**Maximum shift of a host atom and outward shift of the neighbours of silicon vacancies in crystals that contain germanium from calculation**

Using the unnamed code with r2SCAN, we calculated the maximum shift of a host atom and outward shift of the neighbours of 16 silicon vacancies in crystals that contain germanium, and the results are collected in the table.

| crystal | crystal structure | defect | max. shift of a host atom (Å) | mean outward shift of neighbours (Å) |
|---|---|---|---|---|
| Si2Ge | C2/m | Si vacancy (site 3 of 4), cell of 71 atoms | 2.22 | -0.56 |
| Si7Ge4Sn | Cm | Si vacancy (site 6 of 7), cell of 23 atoms | 1.85 | -0.44 |
| Si4Ge3C | Cm | Si vacancy (site 1 of 4), cell of 31 atoms | 1.84 | -0.25 |
| Si7Ge4C | Cm | Si vacancy (site 3 of 7), cell of 35 atoms | 0.64 | 0.16 |
| Si4GeSn3 | P2 | Si vacancy (site 2 of 3), cell of 31 atoms | 0.64 | -0.28 |
| SiGeSn2 | P3m1 | Si vacancy (next to 1 Ge and 3 Sn), cell of 31 atoms | 0.62 | -0.29 |
| Si2Ge3Sn | Cm | Si vacancy (site 1 of 3), cell of 35 atoms | 0.45 | -0.24 |
| Ti6SiGe2 | P-62m | Si vacancy, cell of 53 atoms | 0.33 | -0.14 |
| Si11Ge3 | Cm | Si vacancy (site 9 of 11), cell of 55 atoms | 0.32 | -0.24 |
| Si4Ge3Sn | P3m1 | Si vacancy (next to 1 Ge and 3 Sn), cell of 31 atoms | 0.25 | -0.24 |
| Si2GeN4 | P1 | Si vacancy (site 8 of 8), cell of 27 atoms | 0.25 | 0.10 |
| Si6Ge3Sn | R3m | Si vacancy (site 4 of 6), cell of 29 atoms | 0.25 | -0.19 |
| Pt8Si5Ge3 | Pm | Si vacancy (site 1 of 4), cell of 31 atoms | 0.19 | 0.00 |
| Ta2W3Si5Ge5 | Cm | Si vacancy (next to 3 Ge, 2 Si, 1 Ta and 4 W), cell of 44 atoms | 0.16 | -0.01 |
| W3Si5Ge | Fmm2 | Si vacancy (next to 1 Ge, 4 Si and 5 W), cell of 26 atoms | 0.13 | 0.00 |
| Th2SiGeO8 | I-4m2 | Si vacancy, cell of 47 atoms | 0.10 | 0.08 |

Among all entries, the Si vacancy in Si2Ge shows the largest maximum shift of a host atom (2.22 Å) and the Si vacancy in Th2SiGeO8 the smallest (0.10 Å). Sorting by outward shift of the neighbours shows a tendency: the larger the outward shift of the neighbours, the smaller the maximum shift of a host atom, with some departures. The Si vacancy in Si7Ge4C and the Si vacancy in Si4Ge3Sn run against this tendency: the Si vacancy in Si7Ge4C has the larger outward shift of the neighbours of the two (0.16 Å against -0.24 Å), yet its maximum shift of a host atom is larger (0.64 Å against 0.25 Å).